Calculated substitution energy and change in volume per atom of point defects in crystals that contain oxygen

Calculations with r2SCAN+rVV10 in the unnamed code yielded the substitution energy and change in volume per atom of 11 point defects in crystals that contain oxygen, which are listed below.

<table>
<tr><th>crystal</th><th>crystal structure</th><th>defect</th><th>substitution energy (eV)</th><th>change in volume (%)</th></tr>
<tr><td>Ta2O5</td><td>Cmmm</td><td>Ru-doped, cell of 28 atoms</td><td>8.1</td><td>−0.992</td></tr>
<tr><td>Ti2O</td><td>CdI2 type</td><td>F-doped, cell of 27 atoms</td><td>2.2</td><td>0.825</td></tr>
<tr><td>Ba2SrTi3O9</td><td>P4mm</td><td>Ga-doped, cell of 30 atoms</td><td>6.1</td><td>−0.602</td></tr>
<tr><td>Y3BiO3</td><td>C2/m</td><td>P-doped, cell of 28 atoms</td><td>4.1</td><td>3.929</td></tr>
<tr><td>MnNiHO3</td><td>Cmc2_1</td><td>Ag-doped, cell of 24 atoms</td><td>5.2</td><td>2.012</td></tr>
<tr><td>TiO2</td><td>I4_1/amd</td><td>Rh-doped, cell of 30 atoms</td><td>8.8</td><td>0.358</td></tr>
<tr><td>CoPtO2</td><td>R-3m</td><td>Cu-doped, cell of 28 atoms</td><td>0.1</td><td>−0.699</td></tr>
<tr><td>Ca2SnO4</td><td>Pbam</td><td>Si-doped, cell of 28 atoms</td><td>−1.8</td><td>−3.800</td></tr>
<tr><td>GeO2</td><td>P4_2/mnm</td><td>Pb-doped, cell of 24 atoms</td><td>4.0</td><td>6.021</td></tr>
<tr><td>MgGeSn4O6</td><td>Pmm2</td><td>N-doped, cell of 24 atoms</td><td>4.0</td><td>−0.241</td></tr>
<tr><td>NbVO5</td><td>Cm</td><td>Hf-doped, cell of 28 atoms</td><td>0.2</td><td>1.520</td></tr>
</table>

In the present data, the change in volume per atom gives no reliable indication of the substitution energy. The highest substitution energy in the table is that of Rh-doped TiO2, at 8.8 eV, whereas Si-doped Ca2SnO4, at −1.8 eV, has the lowest. Each defect is taken to be neutral, and the energies refer to atoms added or removed by exchange with the pure elements.